# Minimum optical phonon frequency and mean nearest-neighbour distance of crystals of space group Pmmm

For 9 crystals of space group Pmmm, the minimum optical phonon frequency and mean nearest-neighbour distance were calculated with MACE-MPA-0 in MACE and collected in the table below.

```
crystal,min. optical phonon at Γ (cm⁻¹),mean nearest-neighbour distance (Å)
CoCuPt2,82,2.659
Ba2Hf2SO5,-224,2.290
Sn2Pb2Te3Se,-86,3.169
ScNbH2,123,1.954
HfTi2VO8,-167,1.976
NbV2WO8,-189,2.002
ZrTaV2Si4,-126,2.559
Al8CoNi7,111,2.489
MnRu3,105,2.634
```

ScNbH2 showed the highest minimum optical phonon frequency in the table (123 cm⁻¹), while the lowest minimum optical phonon frequency, -224 cm⁻¹, was found for Ba2Hf2SO5. The mean nearest-neighbour distance and the minimum optical phonon frequency showed no evident connection among these crystals. Although the mean nearest-neighbour distance of ScNbH2 (1.954 Å) was close to that of HfTi2VO8 (1.976 Å), the minimum optical phonon frequency differed markedly between them, 123 cm⁻¹ against -167 cm⁻¹. A negative entry among the tabulated phonon frequencies marked an imaginary mode and meant that the structure was not stable in this form.